The mean nearest-neighbour distance and density of crystals of two elements

The 19 crystals of two elements in the table below were calculated with LAK in VASP 6.6.1, and for each we give the mean nearest-neighbour distance and density.

```
crystal    structure  mean nearest-neighbour distance (Å)  density (g/cm³)
SiO2          P3_121                                1.610            2.653
GeO2          P3_221                                1.768            4.180
TcN            Pm-3m                                2.032            8.311
SnF2        P4_12_12                                2.110            4.829
SbO2        I4_1/amd                                2.136            5.474
ZrO2        fluorite                                2.224            6.039
Si5Ge7          P3m1                                2.428            3.995
NiCu            R-3m                                2.526            8.839
CoSb3           Im-3                                2.581            7.166
AlRh       CsCl type                                2.603            7.938
Ti3Au          Pm-3n                                2.648            8.312
NbAs          I4_1md                                2.658            7.617
NaAs     zinc blende                                2.838            2.309
MgMn       CsCl type                                2.870            3.614
NbAl         WC type                                2.895            5.617
Mg3Sb2         P-3m1                                2.910            3.913
SnSe       rock salt                                3.085            5.590
YBi2            Cmce                                3.188            8.621
SrCd       CsCl type                                3.577            4.714
```

The mean nearest-neighbour distance ranges from 1.610 Å for SiO2 to 3.577 Å for SrCd. The density and the mean nearest-neighbour distance do not appear to be related in any systematic way here.